Computed minimum direct gap, maximum zone-centre phonon frequency without LO shift and effective electron mass of crystals of three elements

The minimum direct gap, maximum zone-centre phonon frequency without LO shift and effective electron mass of 11 crystals of three elements were calculated with PBEsol in VASP 6.6.1 and are listed below.

| crystal | structure | minimum direct gap (eV) | max. phonon at Γ, no LO shift (cm⁻¹) | electron mass (mₑ) |
|---|---|---|---|---|
| LiPF6 | R-3 | 7.83 | 798.6 | 0.842 |
| LaAlO3 | cubic perovskite | 3.52 | 679.9 | 0.518 |
| SiGeO4 | P2_12_12 | 3.33 | 840.0 | 0.335 |
| K3As5O9 | P31m | 2.98 | 836.1 | 0.656 |
| CaZnO2 | C2/m | 2.90 | 512.2 | 0.326 |
| Mg2SnO4 | spinel | 1.98 | 698.8 | 0.261 |
| GeSnO4 | Pnc2 | 1.38 | 746.2 | 0.181 |
| In2Ge2O7 | Fd-3m | 1.38 | 782.2 | 0.186 |
| NbAsO4 | Cmmm | 0.56 | 688.6 | 0.224 |
| Au8SO3 | P-42m | 0.42 | 602.2 | 0.603 |
| Ca3BiN | Pm-3m | 0.31 | 302.8 | 0.119 |

The effective electron mass is largest for LiPF6 (0.842 mₑ) and smallest for Ca3BiN (0.119 mₑ). Crystals with a larger effective electron mass mostly have a larger minimum direct gap as well. Counterexample: Au8SO3 and Mg2SnO4. Effective electron mass: 0.603 mₑ and 0.261 mₑ. Minimum direct gap: 0.42 eV and 1.98 eV. So Au8SO3 has the larger effective electron mass and yet the smaller minimum direct gap. The 3 crystals that contain germanium have a mean effective electron mass of 0.234 mₑ, the others one of 0.444 mₑ.